# Calculated maximum zone-centre phonon frequency without LO shift, longitudinal speed of sound and minimum optical phonon frequency for crystals of four elements

Below are the maximum zone-centre phonon frequency without LO shift, longitudinal speed of sound and minimum optical phonon frequency of 11 crystals of four elements. All values were calculated with MACE-MPA-0+D3(BJ) in MACE.

| crystal | structure | max. phonon at Γ, no LO shift (cm⁻¹) | longitudinal speed of sound (km/s) | min. optical phonon at Γ (cm⁻¹) |
|---|---|---|---|---|
| LuAlGa2O6 | Cm | 806.1 | 5.9 | 93 |
| ScHf2AlO7 | C2 | 802.0 | 6.1 | 114 |
| KLaSn2O6 | P4/mmm | 736.6 | 6.6 | 63 |
| SrSc2TiO6 | Imm2 | 705.0 | 6.4 | 96 |
| Ba3Ti2SnO9 | Amm2 | 700.9 | 6.0 | 85 |
| Ba2TiPbO6 | Amm2 | 672.2 | 4.9 | 77 |
| In4As2PN | I-4 | 446.2 | 4.4 | 58 |
| Al2Ag2SeS3 | C2 | 434.6 | 4.4 | 23 |
| NbCu3Te2S2 | Cmm2 | 397.6 | 3.7 | 63 |
| MgCd3Se2S2 | Cmm2 | 317.8 | 3.8 | 37 |
| ZnCdHgTe3 | Cm | 174.6 | 3.1 | 27 |

The longitudinal speed of sound and the maximum zone-centre phonon frequency without LO shift tend to rise together: a higher longitudinal speed of sound usually goes with a higher maximum zone-centre phonon frequency without LO shift. An exception is SrSc2TiO6, whose longitudinal speed of sound of 6.4 km/s is higher than that of LuAlGa2O6 (5.9 km/s), while its maximum zone-centre phonon frequency without LO shift, 705.0 cm⁻¹, is lower than that of LuAlGa2O6, 806.1 cm⁻¹. The longitudinal speed of sound of KLaSn2O6, 6.6 km/s, is the highest value in the table, and that of ZnCdHgTe3, 3.1 km/s, is the lowest. The 6 crystals that contain oxygen have a mean longitudinal speed of sound of 6.0 km/s, while the others have one of 3.9 km/s.